### Computed bulk modulus and maximum zone-centre phonon frequency without LO shift of some crystals that contain sulfur

Calculations with SevenNet-0+D3(BJ) in SevenNet give the bulk modulus and maximum zone-centre phonon frequency without LO shift of the 16 crystals that contain sulfur collected in the table. The mean atomic mass follows from the formula of each crystal and is not among the calculated results.

| crystal | structure | bulk modulus (GPa) | max. phonon at Γ, no LO shift (cm⁻¹) | mean atomic mass (u) |
|---|---|---|---|---|
| CdHg4S5 | I-4m2 | 54.46 | 268.5 | 108 |
| Bi3SbTe4S2 | Cm | 42.15 | 217.6 | 132 |
| GaInS2 | P6_3mc | 33.44 | 318.5 | 62 |
| Mg2Zn5Te6S | R3m | 46.27 | 291.2 | 84 |
| CrMoS4 | P-6m2 | 81.53 | 425.9 | 46 |
| GaInS2 | P-6m2 | 37.05 | 319.9 | 62 |
| InS | P6_3/mmc | 37.79 | 306.6 | 73 |
| Hf3Se2S4 | Cm | 43.29 | 323.3 | 91 |
| Cd4TeSeS2 | P3m1 | 49.59 | 271.2 | 90 |
| ZrHf2SnS8 | I-42m | 105.17 | 349.0 | 69 |
| Ga7InS8 | P3m1 | 32.79 | 336.3 | 54 |
| W4Te3S5 | Pm | 49.06 | 399.7 | 107 |
| Al4Te2SeS | P3m1 | 33.63 | 448.0 | 59 |
| Zn5SeS4 | Imm2 | 73.90 | 297.4 | 53 |
| Mo2TeSeS2 | Pm | 55.51 | 399.8 | 77 |
| Sb4Te3S3 | C2/m | 33.71 | 224.0 | 97 |

Knowing the maximum zone-centre phonon frequency without LO shift of a crystal in this table tells us little about its bulk modulus. Looking down the column for bulk modulus, we find the highest value for ZrHf2SnS8 (105.17 GPa) and the lowest for Ga7InS8 (32.79 GPa). Averaged over the 4 crystals that contain indium, the bulk modulus is 35.27 GPa. Over the remaining crystals it is 55.69 GPa.